Here I collect 8 films that contain magnesium and give their surface energy, work function, band gap and density of states near the Fermi level, each calculated with PBE using SIESTA 5.4.2.

| crystal | crystal structure | film | surface energy (J/m²) | work function (eV) | band gap (eV) | DOS within 0.2 eV of the Fermi level (states/eV per atom) |
|---|---|---|---|---|---|---|
| BaSrMg2(010) | Cm | 6.1 Å | 0.64 | 1.33 | 0.000 | 0.977 |
| Mg5Cd(010) | C2/m | 9.5 Å | 0.84 | 2.90 | 0.000 | 0.446 |
| LaMg(110) | CsCl type | 16.8 Å | 0.91 | 2.49 | 0.000 | 1.039 |
| LaMgHg2(110) | Heusler | 10.5 Å | 0.94 | 2.70 | 0.000 | 0.537 |
| Mg3Sc(111) | Cu3Au type | 10.3 Å | 0.95 | 3.09 | 0.000 | 0.955 |
| Mg3Au(0001) | P6_3/mmc | 8.5 Å | 1.00 | 2.67 | 0.000 | 0.408 |
| Mg2Ag5(001) | C2/m | 19.8 Å | 1.13 | 3.63 | 0.000 | 0.273 |
| Mg2PdPt(010) | C2/m | 6.0 Å | 1.18 | 3.38 | 0.000 | 0.380 |

As a tendency, the surface energy falls as the density of states near the Fermi level rises in this table. The tendency does not hold for Mg3Sc(111) and Mg5Cd(010). The density of states near the Fermi level of Mg3Sc(111) is 0.955 states/eV per atom and that of Mg5Cd(010) is 0.446 states/eV per atom, but the surface energy of Mg3Sc(111), 0.95 J/m², is higher than the 0.84 J/m² of Mg5Cd(010). I find the highest surface energy for Mg2PdPt(010), 1.18 J/m², and the lowest for BaSrMg2(010), 0.64 J/m².